I ran PBEsol calculations in GPAW 26.7.0 for 7 crystals that contain cadmium, and the table below gives the effective hole mass, formation energy and volume per atom that came out of them.

```
crystal	hole mass (mₑ)	formation energy (eV/atom)	volume per atom (Å³)
MgZn2CdSeS3 (Cm)	0.4	-0.87	22.117
GaCd2CuS4 (I-42m)	0.4	-0.61	21.434
MgZnCdO3 (Cm)	0.5	-1.69	13.129
Zn6Cd2TeSeS6 (Pm)	0.3	-0.67	21.936
Cd5SeS4 (Imm2)	0.3	-0.62	25.242
HfTiCd2O6 (R3)	1.8	-2.40	11.902
V2ZnCdO7 (C2)	2.4	-1.95	12.871
```

Among the crystals that contain sulfur, of which there are 4, the mean effective hole mass comes to 0.3 mₑ. The other crystals have a mean of 1.6 mₑ. The volume per atom tends to move opposite to the effective hole mass, in the sense that crystals whose effective hole mass is larger mostly have a smaller volume per atom. An example that does not follow the pattern is MgZn2CdSeS3, whose effective hole mass of 0.4 mₑ exceeds the 0.3 mₑ of Zn6Cd2TeSeS6, while the volume per atom of MgZn2CdSeS3 (22.117 Å³) is larger than that of Zn6Cd2TeSeS6 (21.936 Å³).

Keep in mind that these calculations say nothing about whether every one of these crystals can be made, and some are known only on paper.